Point defects in crystals that contain sulfur: distance to the site's neighbours, change in volume per atom and substitution energy

In this table, 10 point defects in crystals that contain sulfur appear with their distance to the site's neighbours, change in volume per atom and substitution energy. None of the numbers were measured. All were calculated with r2SCAN+rVV10 in VASP 6.6.1.

| crystal | crystal structure | defect | mean distance to neighbours (Å) | change in volume (%) | substitution energy (eV) |
|---|---|---|---|---|---|
| TiMoTe2S2 | P-6m2 | In-doped, cell of 24 atoms | 2.6421 | 4.424 | 2.86 |
| WSeS | P-6m2 | Sb-doped, cell of 24 atoms | 2.7402 | 2.162 | 2.74 |
| Pt4Se7S | Pm | In-doped, cell of 24 atoms | 2.6881 | 0.665 | -0.09 |
| Ga2SeS | P-6m2 | Cl-doped, cell of 32 atoms | 2.6389 | 0.499 | 1.05 |
| Nb2WMoS8 | Pmm2 | Ta-doped, cell of 24 atoms | 2.4469 | 0.223 | -0.01 |
| GeSb2Te3S | R3m | Au-doped, cell of 28 atoms | 2.6259 | -0.109 | 0.47 |
| TaWSe2S2 | P3m1 | Br-doped, cell of 24 atoms | 2.6194 | -1.289 | 0.84 |
| SnSeS | P3m1 | Mo-doped, cell of 24 atoms | 2.4554 | -1.824 | 0.28 |
| SnS2 | P6_3mc | Re-doped, cell of 24 atoms | 2.3996 | -2.246 | 1.15 |
| ZrS2 | CdI2 type | W-doped, cell of 27 atoms | 2.4644 | -2.359 | 4.48 |

No clear connection between distance to the site's neighbours and substitution energy can be seen in these data. With distance to the site's neighbours values of 2.4554 Å and 2.4644 Å, Mo-doped SnSeS and W-doped ZrS2 are almost alike in this respect. Their substitution energy, however, differs clearly, at 0.28 eV and 4.48 eV. Of all entries, W-doped ZrS2 has the highest substitution energy (4.48 eV) and In-doped Pt4Se7S the lowest (-0.09 eV).